### Band gaps across a set of crystals of space group P-6m2 that contain sulfur

For 6 crystals of space group P-6m2 that contain sulfur, we calculated the band gaps with HSEsol in VASP 6.6.1, and the results are listed in the table. The structures used here had already been relaxed with another method, PBE+D3(BJ). Do not confuse the mean atomic mass with the calculated values. It is taken from the formula.

```
crystal   mean atomic mass (u)  band gap (eV)
NbMoS4                      53           0.00
WMo3S8                      61           1.30
ZrWS4                       67           0.00
WMoS4                       68           1.34
WMoSe2S2                    84           1.31
WSeS                        98           1.32
```

As a rule, the crystals with a larger band gap also have a higher mean atomic mass, though the rule is not strict. A counterexample is WMo3S8, which has a larger band gap than ZrWS4 (1.30 eV against 0.00 eV) and still a mean atomic mass that is lower (61 u against 67 u). WMo3S8 and WSeS have nearly the same band gap, 1.30 eV and 1.32 eV, but clearly different mean atomic masses: 61 u and 98 u.